Films with (110) faces: minimum direct gap and ionisation energy

16 films with (110) faces, each with its minimum direct gap and ionisation energy. The numbers come from my PBE+D4 calculations in VASP. Structural relaxation was done separately, with PBEsol.

| crystal | crystal structure | film | minimum direct gap (eV) | ionisation energy (eV) |
|---|---|---|---|---|
| In2SbP(110) | – | 8 Å, Sb at the surface | 0.712 | 4.2 |
| In2SbAs(110) | – | 9 Å, Sb at the surface | 0.643 | 4.4 |
| AlN(110) | rock salt | 5.7 Å | 0.803 | 4.6 |
| InAs(110) | – | 9 Å, As at the surface | 0.869 | 4.9 |
| RbI(110) | CsCl type | 9.2 Å | 3.148 | 4.9 |
| In2AsP(110) | – | 8 Å, As at the surface | 1.139 | 4.9 |
| Hg2TeSe(110) | Pmc2_1 | 7.7 Å | 0.639 | 5.0 |
| RbBr(110) | CsCl type | 8.6 Å | 3.577 | 5.1 |
| InP(110) | – | 8 Å, P at the surface | 1.326 | 5.2 |
| GaP(110) | – | 10 Å, P at the surface | 1.690 | 5.3 |
| CdSe(110) | zinc blende | 12.9 Å | 1.203 | 5.7 |
| Rb2IBr(110) | P4/mmm | 10.6 Å | 4.077 | 5.7 |
| ZnSe(110) | zinc blende | 4.0 Å | 2.446 | 5.7 |
| Ga5B2N7(110) | – | 11 Å, B at the surface | 1.590 | 6.2 |
| Si2N2O(110) | Cmc2_1 | 14.1 Å | 3.922 | 6.7 |
| CaSO4(110) | F-43m | 6.0 Å | 5.133 | 7.4 |

Crystals with a higher ionisation energy mostly have a larger minimum direct gap too. Compare CdSe(110) and RbI(110). The ionisation energy of CdSe(110) is higher (5.7 eV against 4.9 eV), but its minimum direct gap, 1.203 eV, is smaller than that of RbI(110), 3.148 eV.